The table below lists the density and lattice parameter a of 10 crystals with the rock-salt structure, which I calculated with revPBE+D3(BJ) in VASP. Mean atomic masses are taken from the formulas, not from the calculations.

| crystal | density (g/cm³) | a (Å) | mean atomic mass (u) |
|---|---|---|---|
| MgO | 3.65 | 4.19 | 20.2 |
| TiC | 5.10 | 4.27 | 29.9 |
| InP | 6.05 | 5.43 | 72.9 |
| CdS | 6.07 | 5.41 | 72.2 |
| LaTe | 6.85 | 6.37 | 133.3 |
| CdSe | 7.11 | 5.63 | 95.7 |
| CdO | 8.00 | 4.74 | 64.2 |
| BiTe | 8.65 | 6.37 | 168.3 |
| HfC | 12.93 | 4.61 | 95.3 |
| TaN | 15.47 | 4.37 | 97.5 |

In CdO 4.74 Å, CdS 5.41 Å, CdSe 5.63 Å, where a single element is replaced by the next one down its group each time, the lattice parameter a increases throughout. Sorting the table by lattice parameter a puts most crystals in a similar order by mean atomic mass, so a larger lattice parameter a usually means a higher mean atomic mass. I find that InP and TaN break the tendency. InP has the larger lattice parameter a (5.43 Å to 4.37 Å), while its mean atomic mass, 72.9 u, is lower than that of TaN, 97.5 u. A further counterexample is CdS compared with HfC. The lattice parameter a of CdS is larger (5.41 Å vs. 4.61 Å), while its mean atomic mass of 72.2 u is lower than the 95.3 u I computed for HfC.